The following 11 crystals of the Cu3Au type are listed with their Fermi velocity, lattice parameter a and density, as calculated in GPAW with PW91. PW91 usually overestimates volumes slightly. Densities are therefore slightly underestimated.

```
crystal  mean Fermi velocity (×10⁵ m/s)  a (Å)  density (g/cm³)
LiAl3                            11.577   4.04            2.219
Fe3Ge                             2.545   3.65            8.225
MnNi3                             2.378   3.56            8.473
Fe3Sn                             2.877   3.81            8.585
FeNi3                             2.916   3.54            8.660
NiMo3                             5.036   3.87            9.927
Cu3Pt                             5.499   3.74           12.270
Ag3Pt                             8.598   4.09           12.600
Ni3Pt                             2.352   3.66           12.609
YPt3                              4.009   4.12           15.975
FePt3                             3.036   3.91           17.748
```

In most cases, the larger the lattice parameter a, the higher the Fermi velocity. The tendency does not hold for Ni3Pt and FeNi3. Although the lattice parameter a of Ni3Pt (3.66 Å) is larger than that of FeNi3 (3.54 Å), its Fermi velocity (2.352 ×10⁵ m/s) is lower than that of FeNi3 (2.916 ×10⁵ m/s).